## Calculated band gap, ionisation energy and electron affinity for films that contain cadmium

For 8 films that contain cadmium, band gap, ionisation energy and electron affinity were computed at the HSE06@PBE level with GPAW 26.7.0, as listed below. The calculations used structures previously relaxed with r2SCAN.

| crystal | crystal structure | film | band gap (eV) | ionisation energy (eV) | electron affinity (eV) |
|---|---|---|---|---|---|
| CdS(10-10) | wurtzite | 10.7 Å | 2.32 | 6.60 | 4.275 |
| BaCd2As2(10-11) | P-3m1 | 10.4 Å | 0.89 | 4.71 | 3.820 |
| ZnCdSe2(11-20) | R3m | 6.2 Å | 2.50 | 6.27 | 3.771 |
| ZnCdSeS(010) | Pmc2_1 | 7.0 Å | 2.66 | 6.41 | 3.753 |
| MgCdSe2(11-20) | R3m | 6.5 Å | 2.84 | 6.41 | 3.570 |
| Mg2Cd2HgTeSe4(100) | C2 | 4.8 Å | 2.10 | 6.22 | 4.122 |
| CdGeO3(11-20) | R-3c | 5.3 Å | 2.73 | 7.42 | 4.692 |
| Cd3Se2S(100) | Imm2 | 8.6 Å | 2.26 | 6.39 | 4.124 |

The band gap is largest for MgCdSe2(11-20) at 2.84 eV and smallest for BaCd2As2(10-11) at 0.89 eV. The band gap and the ionisation energy tend to increase together across the table. ZnCdSeS(010) and CdS(10-10) go against this: ZnCdSeS(010) has the larger band gap (2.66 eV against 2.32 eV), yet its ionisation energy is lower, 6.41 eV against 6.60 eV.